We calculated the lattice parameters c of 9 crystals of space group R-3m that contain chlorine with PBE+D3(BJ), using SIESTA. The results are collected in the table. The mean atomic mass column needs no calculation, since it follows from the formula alone.

```
crystal   c (Å)  mean atomic mass (u)
Ag2BrCl  19.414                  82.8
CdCl2    17.247                  61.1
RbLaCl4  25.235                  61.0
LiAgCl2  18.957                  46.4
ZnCl2    17.325                  45.4
Na2BrCl  19.935                  40.3
CaCl2    16.202                  37.0
Ca2NCl   19.689                  32.4
MgCl2    17.491                  31.7
```

Of the crystals in the table, RbLaCl4 has the largest lattice parameter c (25.235 Å) and CaCl2 the smallest (16.202 Å). The lattice parameter c does not follow the mean atomic mass in any clear way here. CdCl2 and RbLaCl4 have nearly the same mean atomic mass (61.1 u and 61.0 u) but clearly different lattice parameter c (17.247 Å and 25.235 Å).